In what follows, 7 crystals of space group R-3m are compared by their volume per atom, density and band gap, all calculated with r2SCAN in VASP.

| crystal | volume per atom (Å³) | density (g/cm³) | band gap (eV) |
|---|---|---|---|
| SrCaTe2 | 35.02 | 4.539 | 2.0 |
| Ag2ClF | 17.43 | 6.436 | 0.3 |
| K2ICl | 37.37 | 2.673 | 4.4 |
| MoS2 | 18.67 | 4.746 | 0.0 |
| Rb2ICl | 42.79 | 3.234 | 4.3 |
| Sc2Si | 23.44 | 2.786 | 0.0 |
| Na2ICl | 27.71 | 3.121 | 3.9 |

Crystals with a larger volume per atom mostly have a larger band gap as well. One exception is Sc2Si: its volume per atom is larger than that of Ag2ClF (23.44 Å³ against 17.43 Å³), yet its band gap, 0.0 eV, is smaller than that of Ag2ClF, 0.3 eV. On average, the band gap is 4.2 eV for the 3 crystals that contain iodine, against 0.6 eV for the rest.